# Computed reflectance at 589 nm, onset of strong absorption, refractive index at 193 nm and extinction coefficient at 589 nm for crystals that contain calcium

Below are calculated values for 14 crystals that contain calcium. The table gives the reflectance at 589 nm, onset of strong absorption, refractive index at 193 nm and extinction coefficient at 589 nm, computed with r2SCAN (shifted to the HSE06 gap) in VASP.

| crystal | structure | reflectance at 589 nm (%) | onset of absorption above 10 per μm (eV) | refractive index at 193 nm | extinction coefficient at 589 nm |
|---|---|---|---|---|---|
| Ca3SiO | Pm-3m | 32.91 | 0.7 | 1.0 | 1.3 |
| Ca12Si3SnO4 | Im-3m | 32.54 | 0.7 | 1.0 | 1.4 |
| Ca6SiSnO2 | P4/mmm | 33.05 | 0.7 | 1.1 | 1.4 |
| Ca3SnO | Pm-3m | 33.48 | 0.6 | 1.2 | 1.5 |
| Ca12SiSn3O4 | Im-3m | 33.32 | 0.6 | 1.2 | 1.5 |
| SrCaSn2O6 | P4/mmm | 9.43 | 5.5 | 2.2 | 0.0 |
| CaAu2SiS4 | I222 | 19.04 | 3.4 | 2.3 | 0.0 |
| CaAg2SiS4 | I222 | 19.25 | 3.4 | 2.3 | 0.0 |
| Ca2AgAu3Si2S8 | P2 | 18.96 | 3.5 | 2.4 | 0.0 |
| CaAgAuSiS4 | C2 | 19.08 | 3.6 | 2.4 | 0.0 |
| Ca2Ag3AuSi2S8 | P2 | 20.22 | 3.4 | 2.4 | 0.0 |
| CaNbVO6 | Cm | 13.75 | 4.2 | 2.6 | 0.0 |
| SrCaZr2O6 | P4/mmm | 11.07 | 5.8 | 2.8 | 0.0 |
| CaWO4 | I4_1/a | 11.20 | 6.1 | 3.0 | 0.0 |

The mean onset of strong absorption is 2.2 eV for the 9 crystals that contain silicon, and 4.4 eV for the others. In general, a higher reflectance at 589 nm goes with a lower onset of strong absorption. CaWO4 and SrCaSn2O6 go against this. CaWO4 has a higher reflectance at 589 nm (11.20 % against 9.43 %), yet its onset of strong absorption is higher (6.1 eV against 5.5 eV).